### Change in volume per atom, distance to the site's neighbours and substitution energy for a set of vanadium-doped crystals

Using PBEsol in the unnamed code, we obtained the change in volume per atom, distance to the site's neighbours and substitution energy of 11 vanadium-doped crystals. The table shows them.

```
crystal,crystal structure,defect,change in volume (%),mean distance to neighbours (Å),substitution energy (eV)
Ti,hcp,"V-doped, cell of 36 atoms",-0.6,2.84,0.54
TiAg,P4/nmm,"V-doped, cell of 32 atoms",-0.7,2.82,0.68
TiAl2,I4_1/amd,"V-doped, cell of 24 atoms",-1.1,2.79,0.80
W2B,I4/mcm,"V-doped, cell of 24 atoms",-0.9,2.72,-0.71
W4Mo,R-3m,"V-doped, cell of 35 atoms",-0.4,2.71,-0.45
PbSe,rock salt,"V-doped, cell of 32 atoms",-2.2,2.69,1.08
TaAs,I4_1md,"V-doped, cell of 36 atoms",-0.7,2.54,0.33
TaNb3C4,Pmm2,"V-doped, cell of 32 atoms",-1.1,2.19,0.62
ZrTi4N5,I4/m,"V-doped, cell of 40 atoms",-0.4,2.13,1.61
MgSiN2,Pna2_1,"V-doped, cell of 32 atoms",1.6,1.86,1.96
Ge3N4,P31c,"V-doped, cell of 28 atoms",0.7,1.85,-0.72
```

The highest substitution energy in the table belongs to V-doped MgSiN2 (1.96 eV). The lowest substitution energy belongs to V-doped Ge3N4 (-0.72 eV). In this table, substitution energy and distance to the site's neighbours show no clear relation. Compare V-doped W2B and V-doped Ge3N4. Their substitution energies, -0.71 eV and -0.72 eV, are almost equal. Their distances to the site's neighbours, 2.72 Å and 1.85 Å, are clearly different.